Calculated formation energy and elastic constant C33 for crystals of space group P-6m2

The table lists 6 crystals of space group P-6m2. For each, it gives the formation energy and elastic constant C33. All values were calculated with LDA in SIESTA.

| crystal | formation energy (eV/atom) | C33 (GPa) |
|---|---|---|
| ZrSiC2 | 0.4506 | 216 |
| WSnSe4 | -0.2031 | 51 |
| Sn2SbBr | -0.3785 | 73 |
| Ga2TeSe | -0.4069 | 39 |
| Na6BiSb | -0.4577 | 53 |
| MgZnSe2 | -0.8010 | 100 |

ZrSiC2 has the highest formation energy in the table, at 0.4506 eV/atom. MgZnSe2 has the lowest, at -0.8010 eV/atom. The elastic constant C33 and the formation energy show no clear relation in this table.